For 6 crystals that contain barium, we calculated the minimum direct gaps. The calculations used vdW-DF-cx and were carried out in VASP 6.6.1. These calculations start from structures relaxed with r2SCAN. The mean atomic mass comes from the formula alone, not from the calculations. Calculations like these cannot tell whether every one of these crystals can actually be made. Some of them exist only on paper.

| crystal | mean atomic mass (u) | minimum direct gap (eV) |
|---|---|---|
| BaSrHfSnO6 (Pmmm) | 61.81 | 3.607 |
| BaZrS3 (Pnma) | 64.95 | 0.733 |
| BaCaTi2O6 (Fm-3m) | 36.91 | 1.813 |
| BaSn2PbO6 (P4/mmm) | 67.79 | 1.827 |
| BaSr2Ti3O9 (P4/mmm) | 40.01 | 2.075 |
| Ba3HfGeO7 (I4mm) | 64.59 | 2.823 |

At the top of the minimum direct gap scale sits BaSrHfSnO6, with 3.607 eV. At the bottom sits BaZrS3, with 0.733 eV. Sorting the crystals by mean atomic mass does not sort them by minimum direct gap in any recognisable way. Take BaZrS3 and Ba3HfGeO7. Their mean atomic mass is almost equal, at 64.95 u and 64.59 u. Yet the minimum direct gap is 0.733 eV for one and 2.823 eV for the other.